Calculated mean nearest-neighbour distance, formation energy and density for crystals of three elements

Below you will find mean nearest-neighbour distance, formation energy and density of 18 crystals of three elements. The numbers come from PBEsol calculations run in VASP. The mean atomic mass column is worked out from the formula and is not an output of the calculations.

<table>
<tr><th>crystal</th><th>structure</th><th>mean nearest-neighbour distance (Å)</th><th>formation energy (eV/atom)</th><th>density (g/cm³)</th><th>mean atomic mass (u)</th></tr>
<tr><td>VAgO3</td><td>Fd-3m</td><td>1.99</td><td>-1.53</td><td>5.747</td><td>41</td></tr>
<tr><td>MnBiO3</td><td>R3</td><td>2.01</td><td>-1.49</td><td>8.721</td><td>62</td></tr>
<tr><td>Mg3ZnO4</td><td>Pmm2</td><td>2.01</td><td>-2.43</td><td>3.774</td><td>25</td></tr>
<tr><td>AlInBi2</td><td>P3m1</td><td>2.79</td><td>0.10</td><td>6.667</td><td>140</td></tr>
<tr><td>Ni2RuSn</td><td>Heusler</td><td>2.59</td><td>0.06</td><td>10.514</td><td>84</td></tr>
<tr><td>Zr8Si7Ge</td><td>C2/m</td><td>2.70</td><td>-0.65</td><td>5.814</td><td>62</td></tr>
<tr><td>Cu2SnS3</td><td>Cc</td><td>2.29</td><td>-0.37</td><td>4.839</td><td>57</td></tr>
<tr><td>Sc5B2N7</td><td>C2/m</td><td>1.82</td><td>-1.27</td><td>3.783</td><td>25</td></tr>
<tr><td>NbW3Si4</td><td>Pmm2</td><td>2.52</td><td>-0.20</td><td>10.506</td><td>95</td></tr>
<tr><td>CdPb5Se6</td><td>C2/m</td><td>2.93</td><td>-0.52</td><td>8.190</td><td>135</td></tr>
<tr><td>LiInC</td><td>half-Heusler</td><td>2.32</td><td>0.40</td><td>5.789</td><td>45</td></tr>
<tr><td>Ti2TaGe3</td><td>P2/c</td><td>2.64</td><td>-0.31</td><td>8.425</td><td>82</td></tr>
<tr><td>Si3Ge4Pb</td><td>P-4m2</td><td>2.45</td><td>0.14</td><td>5.160</td><td>73</td></tr>
<tr><td>Ag8Sb3As</td><td>P4mm</td><td>2.76</td><td>0.06</td><td>9.156</td><td>109</td></tr>
<tr><td>GaC2N</td><td>Pmm2</td><td>1.67</td><td>0.62</td><td>5.385</td><td>27</td></tr>
<tr><td>Sc3Si6N11</td><td>P4bm</td><td>1.78</td><td>-1.36</td><td>3.355</td><td>23</td></tr>
<tr><td>VWGe4</td><td>C2/m</td><td>2.65</td><td>-0.14</td><td>9.956</td><td>88</td></tr>
<tr><td>MgZnS2</td><td>Cm</td><td>2.35</td><td>-1.11</td><td>3.061</td><td>38</td></tr>
</table>

Sorting by mean nearest-neighbour distance mostly sorts by mean atomic mass as well: crystals with a larger mean nearest-neighbour distance generally show a higher mean atomic mass. Zr8Si7Ge goes against this: its mean nearest-neighbour distance is larger than that of NbW3Si4 (2.70 Å against 2.52 Å), yet its mean atomic mass is lower (62 u against 95 u). The mean nearest-neighbour distance is largest for CdPb5Se6, at 2.93 Å, and smallest for GaC2N, at 1.67 Å.